## Elastic constant C11 and elastic constant C33 of crystals of space group P4/mmm that contain fluorine

For 9 crystals of space group P4/mmm that contain fluorine we calculated the elastic constant C11 and elastic constant C33 with PBEsol, using VASP, and collected the results in the table below.

```json
[
  {"crystal": "NbTeF2", "C11 (GPa)": 227.85, "C33 (GPa)": 253.7},
  {"crystal": "Cs2CuSbF6", "C11 (GPa)": 95.36, "C33 (GPa)": 17.3},
  {"crystal": "Cs2CuBiF6", "C11 (GPa)": 108.65, "C33 (GPa)": 17.7},
  {"crystal": "Rb2CaZnF6", "C11 (GPa)": 117.00, "C33 (GPa)": 124.1},
  {"crystal": "AlCdS2F", "C11 (GPa)": 166.41, "C33 (GPa)": 239.6},
  {"crystal": "Rb2MgZnF6", "C11 (GPa)": 128.89, "C33 (GPa)": 128.8},
  {"crystal": "AlSnS2F", "C11 (GPa)": 171.99, "C33 (GPa)": 212.8},
  {"crystal": "TaSF2", "C11 (GPa)": 283.94, "C33 (GPa)": 387.0},
  {"crystal": "NbSeF2", "C11 (GPa)": 246.72, "C33 (GPa)": 313.2}
]
```

As a rule, the elastic constant C33 is higher where the elastic constant C11 is higher. This is a tendency, not a strict law. AlSnS2F and AlCdS2F are an example where the tendency fails: the elastic constant C11 of AlSnS2F is higher (171.99 GPa against 166.41 GPa), and still its elastic constant C33, 212.8 GPa, is lower than the 239.6 GPa found for AlCdS2F.

The elastic constant C33 ranges from 17.3 GPa for Cs2CuSbF6 to 387.0 GPa for TaSF2. If you separate the 3 crystals that contain sulfur from the others, their mean elastic constant C33 is 279.8 GPa, against 142.5 GPa for the remainder.